**Crystals that contain tantalum compared by shear modulus, volume per atom and maximum zone-centre phonon frequency without LO shift**

For 15 crystals that contain tantalum, the shear modulus, volume per atom and maximum zone-centre phonon frequency without LO shift below were calculated with MACE-MPA-0 in MACE.

| crystal | shear modulus (GPa) | volume per atom (Å³) | max. phonon at Γ, no LO shift (cm⁻¹) |
|---|---|---|---|
| HfTa2O6 (I4/mmm) | 63 | 10.6 | 566.5 |
| TaNbSi2 (R-3m) | 93 | 16.5 | 352.8 |
| Li2ScTaIr4 (R-3m) | 79 | 14.7 | 448.1 |
| TaNbWSi6 (Fmm2) | 151 | 14.1 | 385.3 |
| ZrTi2TaSi4 (Pm) | 93 | 15.7 | 400.5 |
| TaW7 (Im-3m) | 143 | 16.3 | 204.6 |
| Ti3Ta2CuPt4 (P4mm) | 75 | 15.6 | 266.6 |
| TaVBe2C2 (P-6m2) | 215 | 8.5 | 786.6 |
| Na2TaBiO6 (P4/mmm) | 80 | 13.7 | 782.6 |
| TiTa4NbC2N4 (P3m1) | 98 | 10.9 | 495.9 |
| ScTaCO (P-6m2) | 128 | 11.3 | 611.4 |
| Hf2Ta3C5 (I4/mmm) | 226 | 11.6 | 617.9 |
| Li2TaAsO6 (P4/m) | 107 | 10.6 | 827.9 |
| MgTaZnRe (F-43m) | 48 | 15.8 | 304.9 |
| TaCo4Mo (F-43m) | 74 | 12.4 | 317.3 |

The highest maximum zone-centre phonon frequency without LO shift belongs to Li2TaAsO6, at 827.9 cm⁻¹, and the lowest maximum zone-centre phonon frequency without LO shift to TaW7, at 204.6 cm⁻¹. Crystals with a higher maximum zone-centre phonon frequency without LO shift mostly have a smaller volume per atom. Na2TaBiO6 breaks this tendency: its maximum zone-centre phonon frequency without LO shift is higher than that of TiTa4NbC2N4 (782.6 cm⁻¹ against 495.9 cm⁻¹), yet its volume per atom is larger (13.7 Å³ against 10.9 Å³). TaVBe2C2 and Na2TaBiO6 nearly match in maximum zone-centre phonon frequency without LO shift (786.6 cm⁻¹, 782.6 cm⁻¹). In volume per atom they clearly do not (8.5 Å³, 13.7 Å³). Averaged over the 4 crystals that contain oxygen, the maximum zone-centre phonon frequency without LO shift is 697.1 cm⁻¹, against 416.4 cm⁻¹ for the others.